## Oxygen vacancies in crystals that contain oxygen compared by maximum shift of a host atom and defect formation energy

The table below lists the maximum shift of a host atom and defect formation energy of 12 oxygen vacancies in crystals that contain oxygen. All values were calculated with SevenNet-0 in SevenNet.

| crystal | crystal structure | defect | max. shift of a host atom (Å) | defect formation energy (eV) |
|---|---|---|---|---|
| LaAlO3 | I4/mcm | O vacancy (site 2 of 2), cell of 39 atoms | 0.084 | 7.111 |
| Ba2TiNbO6 | P4/mmm | O vacancy (next to 2 Nb), cell of 29 atoms | 0.074 | 5.724 |
| SiGeO4 | Pc | O vacancy (site 4 of 4), cell of 23 atoms | 0.486 | 4.245 |
| SrTiO3 | P6_3/mmc | O vacancy (6-fold site), cell of 29 atoms | 0.337 | 4.587 |
| Zr3HfO8 | Pmm2 | O vacancy (site 3 of 6), cell of 23 atoms | 0.151 | 6.045 |
| MgZn2O3 | Cmc2_1 | O vacancy (site 3 of 3), cell of 23 atoms | 0.227 | 5.048 |
| CaTiO3 | cubic perovskite | O vacancy, cell of 39 atoms | 0.265 | 4.715 |
| Mg2ZnO3 | P2_1/m | O vacancy (next to 3 Mg and 3 Zn), cell of 23 atoms | 0.512 | 5.474 |
| SiO2 | P1 | O vacancy (site 3 of 8), cell of 23 atoms | 0.347 | 5.786 |
| ZnCdO2 | P3m1 | O vacancy (site 4 of 6), cell of 35 atoms | 0.440 | 3.818 |
| HfTi3O8 | Cmmm | O vacancy (site 3 of 3), cell of 23 atoms | 0.375 | 4.226 |
| Hf2TiNbO8 | Pmmm | O vacancy (next to 2 Hf and 1 Nb), cell of 35 atoms | 0.151 | 6.231 |

Crystals with a larger maximum shift of a host atom mostly have a lower defect formation energy, though this is a tendency and not a strict rule. The O vacancy in Mg2ZnO3 and the O vacancy in SrTiO3 go against this trend. The O vacancy in Mg2ZnO3 has the larger maximum shift of a host atom of the two (0.512 Å against 0.337 Å), yet its defect formation energy (5.474 eV) is higher than that of the O vacancy in SrTiO3 (4.587 eV). Of all the crystals listed, the O vacancy in LaAlO3 has the highest defect formation energy, at 7.111 eV. The lowest value belongs to the O vacancy in ZnCdO2, at 3.818 eV. For the defects, two points apply: they are neutral, and their energies are for atoms exchanged with the pure elements.